Here we summarize PBEsol calculations in the unnamed plane-wave code of the maximum atomic spin moment and outward shift of the neighbours for 7 point defects in crystals that contain niobium.

\begin{tabular}{lrrrr}
\hline
crystal & crystal structure & defect & max. spin moment of an atom (μB) & mean outward shift of neighbours (Å) \\
\hline
Nb3ReSe8 & – & Se vacancy (site 3 of 4), sheet, cell of 35 atoms & 0.0 & 0.16 \\
HfTi2NbO8 & Cmm2 & O vacancy (site 1 of 4), cell of 23 atoms & 0.4 & -0.06 \\
NbAlO4 & Pnc2 & Nb-on-Al antisite, cell of 48 atoms & 0.4 & 0.09 \\
Ba2LaNbO6 & I4/m & La vacancy, cell of 39 atoms & 0.5 & 0.01 \\
NbVO4 & P2\_1/c & Nb vacancy, cell of 35 atoms & 1.2 & 0.16 \\
NbAlCo2 & Heusler & Co-on-Nb antisite, cell of 32 atoms & 1.4 & -0.02 \\
NbFeF6 & Fm-3m & Fe-on-Nb antisite, cell of 32 atoms & 3.9 & 0.08 \\
\hline
\end{tabular}

In this table there is no clear relation between the outward shift of the neighbours and the maximum atomic spin moment.